Calculated values of the formation energy and mean nearest-neighbour distance are presented for 12 crystals of space group P3m1. The calculations were carried out with VASP at the rev-vdW-DF2 level. The mean atomic mass requires no calculation, as it is fixed by the chemical formula.

| crystal | formation energy (eV/atom) | mean nearest-neighbour distance (Å) | mean atomic mass (u) |
|---|---|---|---|
| InB5PN5 | -0.18 | 1.66 | 22 |
| FeSnN2 | 0.23 | 1.92 | 51 |
| Hf3Si3Ge2C4 | 0.00 | 2.09 | 68 |
| Co2SeS | -0.25 | 2.18 | 57 |
| GePb6C5 | 1.32 | 2.35 | 115 |
| Ga3InS4 | -0.68 | 2.40 | 57 |
| Ti2PtSe4S2 | -0.95 | 2.49 | 75 |
| MoSnSe2S2 | -0.41 | 2.56 | 73 |
| VGe2Sb | 0.30 | 2.58 | 79 |
| TiTeSe | -0.95 | 2.62 | 85 |
| Sn2TeSe2S | -0.16 | 2.79 | 93 |
| In5Cu2Ag5 | 0.11 | 2.87 | 103 |

In broad terms, the mean nearest-neighbour distance tends to be larger where the mean atomic mass is higher. One exception is GePb6C5 relative to VGe2Sb. The mean atomic mass is 115 u for GePb6C5 and 79 u for VGe2Sb, but the mean nearest-neighbour distance of GePb6C5, 2.35 Å, is smaller than the 2.58 Å of VGe2Sb. The largest mean nearest-neighbour distance in the table belongs to In5Cu2Ag5 (2.87 Å), and the smallest to InB5PN5 (1.66 Å).